Results of a calculation of mean nearest-neighbour distance and formation energy for crystals of space group P-3m1 that contain antimony

In a series of VASP calculations with PBEsol, the mean nearest-neighbour distance and formation energy were determined for 15 crystals of space group P-3m1 that contain antimony, and the table summarizes the outcome.

| crystal | mean nearest-neighbour distance (Å) | formation energy (eV/atom) |
|---|---|---|
| YbIn2Sb2 | 3.00 | -0.28 |
| SrCaCd4Sb4 | 2.95 | -0.48 |
| Sb4TeSe | 2.93 | -0.08 |
| CaHg2Sb2 | 2.92 | -0.33 |
| Y3Sb2S | 2.92 | -1.47 |
| Rb2CuSbBr6 | 2.91 | -1.12 |
| Au3Sn2Sb4 | 2.90 | -0.03 |
| SrZn2Sb2 | 2.81 | -0.46 |
| LiSbS2 | 2.70 | -0.67 |
| Al2SbAs | 2.70 | -0.11 |
| CuAuSb2 | 2.69 | -0.04 |
| Ni4Bi3Sb | 2.61 | -0.12 |
| ZrCu2Sb2 | 2.58 | -0.24 |
| Mn2SbAs | 2.54 | -0.08 |
| BaHfSb2O8 | 1.97 | -2.12 |

The calculated formation energy reaches its largest value for Au3Sn2Sb4, namely -0.03 eV/atom, and its smallest for BaHfSb2O8, namely -2.12 eV/atom. No evident connection between the mean nearest-neighbour distance and the formation energy can be read from the table. With mean nearest-neighbour distance values of 2.91 Å and 2.90 Å, Rb2CuSbBr6 and Au3Sn2Sb4 are nearly equal in this respect, while their formation energy values, -1.12 eV/atom and -0.03 eV/atom, are clearly apart.